### Calculated density of states near the Fermi level and mean nearest-neighbour distance of crystals that contain titanium

For this exercise we take 20 crystals that contain titanium and tabulate their density of states near the Fermi level and mean nearest-neighbour distance, values that were calculated with r2SCAN using the unnamed plane-wave code.

| crystal | DOS within 0.2 eV of the Fermi level (states/eV per atom) | mean nearest-neighbour distance (Å) |
|---|---|---|
| Ti2SiC (Pmc2_1) | 0.23 | 2.1986 |
| HfTiCN (R3m) | 0.29 | 2.2025 |
| HfTiSiGe (Pm) | 0.33 | 2.5559 |
| TiMo3N2 (Imm2) | 0.34 | 2.0879 |
| Ti2SiC (Pmmn) | 0.34 | 2.1863 |
| TiCuRuW (P4mm) | 0.39 | 2.5880 |
| Ti2TaSi2 (P4/mbm) | 0.41 | 2.5015 |
| Ti2WMoSi4 (Pmm2) | 0.43 | 2.5709 |
| Ti4C3 (Cmmm) | 0.44 | 2.1158 |
| Zr3TiN2 (Amm2) | 0.46 | 2.1839 |
| TiPdSi (P-62m) | 0.52 | 2.5073 |
| Ti3C2 (R-3m) | 0.52 | 2.1020 |
| Ti2Ag (I4/mmm) | 0.59 | 2.8304 |
| TiAlMo2 (P4/mmm) | 0.59 | 2.6154 |
| TiRh7 (Fm-3m) | 0.84 | 2.6929 |
| TiW2 (Cmmm) | 0.89 | 2.6902 |
| Ti3Al (Cu3Au type) | 0.97 | 2.8578 |
| ZrTi5 (P-62m) | 1.01 | 2.9103 |
| Ti3Sn (Pmmn) | 1.03 | 2.8378 |
| Ti2Pd (P4/nmm) | 1.19 | 2.6805 |

The mean nearest-neighbour distance is largest for ZrTi5, at 2.9103 Å, and smallest for TiMo3N2, at 2.0879 Å. There is a general tendency for the mean nearest-neighbour distance to be larger in crystals whose density of states near the Fermi level is higher, even if not every pair follows it. One exception is Ti3C2 compared with HfTiSiGe. Its density of states near the Fermi level of 0.52 states/eV per atom exceeds the 0.33 states/eV per atom of HfTiSiGe, while its mean nearest-neighbour distance of 2.1020 Å is smaller than the 2.5559 Å of HfTiSiGe. Likewise, Ti4C3 has a higher density of states near the Fermi level than HfTiCN (0.44 states/eV per atom versus 0.29 states/eV per atom), but its mean nearest-neighbour distance is smaller, with 2.1158 Å for Ti4C3 compared with 2.2025 Å for HfTiCN.